A table of films that contain copper: surface energy, density of states near the Fermi level and work function

Here are 12 films that contain copper, each with its surface energy, density of states near the Fermi level and work function as calculated using PBEsol in Quantum ESPRESSO 7.5.

```
crystal            crystal structure   film  surface energy (J/m²)  DOS within 0.2 eV of the Fermi level (states/eV per atom)  work function (eV)
Al2CuRh(110)                  P4/mmm  8.4 Å                   1.61                                                      0.431               4.767
NiCu2Sn(100)                    Pmmn  8.6 Å                   1.25                                                      0.493               4.766
Cu3Au(111)                Cu3Au type  6.4 Å                   1.47                                                      0.509               4.988
Al6CuRu2(100)                   C2/m  4.2 Å                   1.68                                                      0.516               3.675
NiCu4(10-11)                    R-3m  8.6 Å                   2.08                                                      0.549               4.715
ZrCuSiAs(100)                 P4/nmm  5.5 Å                   1.91                                                      0.625               4.616
ScCu2IN2(11-20)                P-6m2  8.1 Å                   0.60                                                      0.638               4.405
Sr2CuO4(001)                  I4/mmm  6.1 Å                   0.58                                                      0.640               3.807
ZrAlCu2(110)                 Heusler  4.4 Å                   1.90                                                      0.776               4.323
Hf2NiCu(010)                    Amm2  6.4 Å                   2.08                                                      1.049               3.646
Ti2CoCuSb2(11-20)                R3m  4.2 Å                   1.34                                                      1.545               4.338
Ti4CuAg(110)                  P4/mmm  4.1 Å                   2.01                                                      1.664               3.954
```

The density of states near the Fermi level and the work function pull in opposite directions for most of these crystals, a higher density of states near the Fermi level generally coming with a smaller work function. The comparison of Ti2CoCuSb2(11-20) with Al6CuRu2(100) goes against the trend. With 1.545 states/eV per atom to 0.516 states/eV per atom, Ti2CoCuSb2(11-20) has the higher density of states near the Fermi level, but with 4.338 eV to 3.675 eV, its work function is the larger of the two. The density of states near the Fermi level of Cu3Au(111) (0.509 states/eV per atom) is close to that of Al6CuRu2(100) (0.516 states/eV per atom), but the work function is not: 4.988 eV for Cu3Au(111), 3.675 eV for Al6CuRu2(100).